Listed here are 7 antimony-doped crystals that contain germanium, each with its substitution energy, change in volume per atom and distance to the site's neighbours as calculated in MACE at the MACE-MPA-0 level.

```
crystal    crystal structure                                                             defect  substitution energy (eV)  change in volume (%)  mean distance to neighbours (Å)
Mg2Ge           antifluorite                                         Sb-doped, cell of 24 atoms                     −0.05                   2.6                             2.93
Si2Ge3Sn5                R3m                                         Sb-doped, cell of 30 atoms                      0.04                   0.1                             2.83
SiGe4Sn3               P-43m                                         Sb-doped, cell of 32 atoms                      0.21                   0.3                             2.67
Si2GeSn                P-4m2  Sb-doped, +2% biaxial strain in the (001) plane, cell of 32 atoms                      0.19                  −0.1                             2.64
GeSn3O8                 Immm                                         Sb-doped, cell of 24 atoms                      0.98                   1.1                             2.04
SiGeSn2O8                 P2                                         Sb-doped, cell of 48 atoms                      1.30                   2.3                             1.99
Si2GeN4                   P1                                         Sb-doped, cell of 28 atoms                      2.85                   2.6                             1.98
```

Crystals with a larger distance to the site's neighbours mostly have a lower substitution energy, although the trend is not strict. Sb-doped SiGe4Sn3 and Sb-doped Si2GeSn break the pattern: Sb-doped SiGe4Sn3 has the larger distance to the site's neighbours of the two (2.67 Å versus 2.64 Å), and still its substitution energy (0.21 eV) is higher than that of Sb-doped Si2GeSn (0.19 eV). The highest substitution energy in the table belongs to Sb-doped Si2GeN4 (2.85 eV), and the lowest to Sb-doped Mg2Ge (−0.05 eV). All defects here are neutral, and the energies are given for atoms exchanged with the pure elements.